**Crystals that contain nickel: formation energy, mean nearest-neighbour distance, density of states near the Fermi level and density**

For 8 crystals that contain nickel, we calculated the formation energy, mean nearest-neighbour distance, density of states near the Fermi level and density with PBE as implemented in the unnamed code.

<table>
<tr><th>crystal</th><th>structure</th><th>formation energy (eV/atom)</th><th>mean nearest-neighbour distance (Å)</th><th>DOS within 0.2 eV of the Fermi level (states/eV per atom)</th><th>density (g/cm³)</th></tr>
<tr><td>Co3NiSi3Ge</td><td>R3</td><td>-0.45</td><td>2.335</td><td>0.407</td><td>7.1</td></tr>
<tr><td>Zn2NiCu</td><td>Pmmm</td><td>-0.16</td><td>2.557</td><td>0.411</td><td>8.4</td></tr>
<tr><td>Ni2Cu3</td><td>R-3m</td><td>0.01</td><td>2.523</td><td>0.718</td><td>9.0</td></tr>
<tr><td>Zn2Ni2BiAs</td><td>P4mm</td><td>-0.03</td><td>2.600</td><td>0.469</td><td>9.1</td></tr>
<tr><td>NiCuAg4Sb2</td><td>Pmm2</td><td>0.10</td><td>2.816</td><td>0.364</td><td>9.2</td></tr>
<tr><td>Ni2CuAg3Sn2</td><td>P-4m2</td><td>0.04</td><td>2.746</td><td>0.449</td><td>9.5</td></tr>
<tr><td>NiPtSiGe</td><td>P2_1/m</td><td>-0.49</td><td>2.386</td><td>0.372</td><td>10.1</td></tr>
<tr><td>Ta6FeNi</td><td>Pm-3</td><td>-0.07</td><td>2.607</td><td>0.719</td><td>15.1</td></tr>
</table>

A higher formation energy generally goes with a larger mean nearest-neighbour distance, although not in every case. A departure from this pattern appears for Ni2Cu3 and Ta6FeNi. The formation energy is higher for Ni2Cu3 (0.01 eV/atom) than for Ta6FeNi (-0.07 eV/atom), yet the mean nearest-neighbour distance is smaller for Ni2Cu3 (2.523 Å) than for Ta6FeNi (2.607 Å). The 4 crystals that contain copper have a mean formation energy of 0.00 eV/atom, compared with -0.26 eV/atom for the others.